The change in volume per atom and distance to the site's neighbours of nitrogen-doped crystals, as calculated

All values in the table come from PBE calculations in VASP, and they cover the change in volume per atom and distance to the site's neighbours of 10 nitrogen-doped crystals.

```
crystal,crystal structure,defect,change in volume (%),mean distance to neighbours (Å)
TiH2,fluorite,"N-doped, cell of 24 atoms",3.8,1.919
Sr2CaO3,P-3m1,"N-doped, −2.4% biaxial strain in the (0001) plane, cell of 24 atoms",0.7,2.535
Mg2CdO3,P-3m1,"N-doped, cell of 24 atoms",0.7,2.263
LiCuPO4,P-1,"N-doped, cell of 28 atoms",0.5,1.669
WMoO6,P4mm,"N-doped, cell of 32 atoms",0.2,1.803
TiSiC2,P3m1,"N-doped, cell of 36 atoms",-0.5,1.983
Ag2O,Pn-3m,"N-doped, cell of 24 atoms",-1.2,2.016
ZnS,zinc blende,"N-doped, cell of 32 atoms",-3.2,1.978
InAs,zinc blende,"N-doped, cell of 32 atoms",-3.7,2.271
Ga3Sb2As,P3m1,"N-doped, cell of 24 atoms",-4.5,2.135
```

In terms of change in volume per atom, the range runs from −4.5 % for N-doped Ga3Sb2As up to 3.8 % for N-doped TiH2. As far as this table goes, knowing the distance to the site's neighbours tells you little about the change in volume per atom. With 2.263 Å for N-doped Mg2CdO3 and 2.271 Å for N-doped InAs, the distance to the site's neighbours is close, but the change in volume per atom comes out at 0.7 % and −3.7 % respectively.